## Computed ionisation energy, surface energy, band gap and mean nearest-neighbour distance across films that contain gallium

Calculations with PBEsol in VASP provided the ionisation energy, surface energy, band gap and mean nearest-neighbour distance of 13 films that contain gallium, which are summarized in the table below.

| crystal | crystal structure | film | ionisation energy (eV) | surface energy (J/m²) | band gap (eV) | mean nearest-neighbour distance (Å) |
|---|---|---|---|---|---|---|
| Ga2InAs3(010) | Cmc2_1 | 3.5 Å | 5.207 | 0.5 | 1.60 | 2.4441 |
| GaIn2AsP2(010) | Imm2 | 18.4 Å | 4.965 | 0.7 | 0.77 | 2.4368 |
| AlGa2SbP2(11-20) | P3m1 | 8.0 Å | 5.038 | 0.6 | 0.84 | 2.3876 |
| AlGa2P3(100) | C2 | 17.3 Å | 5.422 | 1.0 | 1.02 | 2.3454 |
| Al4GaAsP4(010) | Cm | 7.8 Å | 5.609 | 0.9 | 1.20 | 2.3449 |
| Ga4InAs2P3(11-20) | R3m | 4.0 Å | 5.408 | 0.6 | 1.65 | 2.3386 |
| GaAlP2(11-20) | P3m1 | 11.5 Å | 5.574 | 0.8 | 1.43 | 2.3319 |
| AlGa3InP5(11-20) | R3m | 3.9 Å | 5.641 | 0.7 | 1.85 | 2.3086 |
| AlGaAsN(11-20) | R3m | 5.3 Å | 4.842 | 0.5 | 0.51 | 2.0208 |
| ScAl2Ga3N6(10-10) | P31m | 9.7 Å | 5.994 | 2.1 | 2.28 | 1.8786 |
| Al2GaN3(100) | Cmc2_1 | 14.1 Å | 5.913 | 2.4 | 2.79 | 1.8688 |
| Al2GaB3N6(10-10) | P31m | 4.3 Å | 5.000 | 1.6 | 1.82 | 1.5777 |
| AlGaB2N4(010) | Cm | 4.2 Å | 5.470 | 1.6 | 1.45 | 1.5726 |

The band gap and the ionisation energy tend to rise together: a larger band gap usually comes with a higher ionisation energy. An exception is found in Al2GaB3N6(10-10) and Al4GaAsP4(010). The band gap is 1.82 eV for Al2GaB3N6(10-10) and 1.20 eV for Al4GaAsP4(010), so Al2GaB3N6(10-10) has the larger band gap, while its ionisation energy, 5.000 eV, is lower than that of Al4GaAsP4(010), 5.609 eV. The same kind of deviation is seen between Ga4InAs2P3(11-20) and GaAlP2(11-20). The band gap of Ga4InAs2P3(11-20) is larger than that of GaAlP2(11-20) (1.65 eV and 1.43 eV), and yet the ionisation energy of Ga4InAs2P3(11-20) is lower, at 5.408 eV against 5.574 eV. The largest band gap in the table belongs to Al2GaN3(100), at 2.79 eV, and the smallest to AlGaAsN(11-20), at 0.51 eV.